# Calculated maximum shift of a host atom, maximum gap near the Fermi level and outward shift of the neighbours for point defects in crystals that contain selenium

Below are the maximum shift of a host atom, maximum gap near the Fermi level and outward shift of the neighbours of 13 point defects in crystals that contain selenium. The calculations used LDA as implemented in VASP.

```json
[
  {"crystal": "SrAu2Se4", "crystal structure": "I4_1/a", "defect": "Se-on-Au antisite, cell of 28 atoms", "max. shift of a host atom (Å)": 0.12, "max. gap near the Fermi level (eV)": 0.378, "mean outward shift of neighbours (Å)": 0.098},
  {"crystal": "K2Se", "crystal structure": "antifluorite", "defect": "Se vacancy, cell of 23 atoms", "max. shift of a host atom (Å)": 0.08, "max. gap near the Fermi level (eV)": 1.431, "mean outward shift of neighbours (Å)": 0.079},
  {"crystal": "BiSbTeSe2", "crystal structure": "–", "defect": "Bi-on-Sb antisite, sheet, cell of 20 atoms", "max. shift of a host atom (Å)": 0.10, "max. gap near the Fermi level (eV)": 0.915, "mean outward shift of neighbours (Å)": 0.064},
  {"crystal": "Sn4SeS7", "crystal structure": "R3m", "defect": "Se-on-S antisite (site 3 of 3), cell of 24 atoms", "max. shift of a host atom (Å)": 0.02, "max. gap near the Fermi level (eV)": 0.565, "mean outward shift of neighbours (Å)": 0.014},
  {"crystal": "SrSe", "crystal structure": "rock salt", "defect": "Se vacancy, cell of 31 atoms", "max. shift of a host atom (Å)": 0.01, "max. gap near the Fermi level (eV)": 1.673, "mean outward shift of neighbours (Å)": 0.006},
  {"crystal": "CuBiSeO", "crystal structure": "P4/nmm", "defect": "O vacancy, cell of 31 atoms", "max. shift of a host atom (Å)": 0.21, "max. gap near the Fermi level (eV)": 0.225, "mean outward shift of neighbours (Å)": -0.040},
  {"crystal": "W2Se3S", "crystal structure": "P3m1", "defect": "Se vacancy (site 3 of 3), cell of 23 atoms", "max. shift of a host atom (Å)": 0.07, "max. gap near the Fermi level (eV)": 0.214, "mean outward shift of neighbours (Å)": -0.059},
  {"crystal": "TlBiTeSe", "crystal structure": "R3m", "defect": "Se vacancy, cell of 27 atoms", "max. shift of a host atom (Å)": 0.19, "max. gap near the Fermi level (eV)": 0.233, "mean outward shift of neighbours (Å)": -0.143},
  {"crystal": "Zn3CdSe3S", "crystal structure": "R3m", "defect": "S vacancy, cell of 31 atoms", "max. shift of a host atom (Å)": 1.10, "max. gap near the Fermi level (eV)": 1.728, "mean outward shift of neighbours (Å)": -0.214},
  {"crystal": "MgHgSe2", "crystal structure": "Cm", "defect": "Hg vacancy, +2% biaxial strain in the (10-10) plane, cell of 35 atoms", "max. shift of a host atom (Å)": 0.32, "max. gap near the Fermi level (eV)": 0.378, "mean outward shift of neighbours (Å)": -0.235},
  {"crystal": "Mg4Te3Se", "crystal structure": "P3m1", "defect": "Mg vacancy (site 2 of 4), −1% biaxial strain in the (0001) plane, cell of 31 atoms", "max. shift of a host atom (Å)": 0.37, "max. gap near the Fermi level (eV)": 1.692, "mean outward shift of neighbours (Å)": -0.278},
  {"crystal": "CdSe", "crystal structure": "wurtzite", "defect": "Se vacancy, cell of 35 atoms", "max. shift of a host atom (Å)": 0.89, "max. gap near the Fermi level (eV)": 1.235, "mean outward shift of neighbours (Å)": -0.467},
  {"crystal": "Hg2SeS", "crystal structure": "P-4m2", "defect": "Se vacancy, cell of 31 atoms", "max. shift of a host atom (Å)": 0.69, "max. gap near the Fermi level (eV)": 0.435, "mean outward shift of neighbours (Å)": -0.686}
]
```

The outward shift of the neighbours and the maximum shift of a host atom tend to move in opposite directions: a larger outward shift of the neighbours usually comes with a smaller maximum shift of a host atom. The tendency does not hold for the Se-on-Au antisite in SrAu2Se4 and the Se vacancy in SrSe. Although the Se-on-Au antisite in SrAu2Se4 has a larger outward shift of the neighbours (0.098 Å against 0.006 Å), its maximum shift of a host atom of 0.12 Å is larger than the 0.01 Å of the Se vacancy in SrSe.